The table lists the density, volume per atom and band gap of 12 crystals of space group P-43m, calculated with PBE+D3(BJ) in VASP. The mean atomic mass is not a result of the calculations but follows from the formula.

\begin{tabular}{lrrrr}
\hline
crystal & density (g/cm³) & volume per atom (Å³) & mean atomic mass (u) & band gap (eV) \\
\hline
AlB3N4 & 3.44 & 7.0 & 14.4 & 3.604 \\
InB3N4 & 5.26 & 8.0 & 25.4 & 3.425 \\
Mg3CdO4 & 4.00 & 12.9 & 31.2 & 2.099 \\
Ga4PN3 & 5.41 & 13.5 & 44.0 & 0.000 \\
MgCd3O4 & 5.77 & 15.3 & 53.2 & 0.473 \\
Ga4As3P & 5.00 & 22.2 & 66.8 & 0.737 \\
Al4Sb3As & 4.14 & 27.5 & 68.5 & 0.794 \\
Al3GaSb4 & 4.55 & 29.1 & 79.7 & 0.474 \\
Ga4Sb3P & 5.30 & 26.5 & 84.4 & 0.000 \\
Ga4Sb3As & 5.47 & 27.3 & 89.9 & 0.000 \\
AlGa3Sb4 & 5.20 & 28.9 & 90.4 & 0.305 \\
In4Sb3As & 5.60 & 33.4 & 112.4 & 0.000 \\
\hline
\end{tabular}

The volume per atom ranges from 7.0 Å³ for AlB3N4 to 33.4 Å³ for In4Sb3As. Crystals with a higher mean atomic mass tend to have a larger volume per atom. An exception appears when Ga4Sb3P is compared with Al4Sb3As. With a mean atomic mass of 84.4 u against 68.5 u, Ga4Sb3P has the higher mean atomic mass, while its volume per atom (26.5 Å³) is smaller than that of Al4Sb3As (27.5 Å³). The mean volume per atom is 28.8 Å³ for the 6 crystals that contain antimony and 13.2 Å³ for the others. Moving one element down its group gives no consistent change in the volume per atom: Al4Sb3As 27.5 Å³, Ga4Sb3As 27.3 Å³, In4Sb3As 33.4 Å³.

Band gaps calculated with PBE+D3(BJ) are usually smaller than measured ones.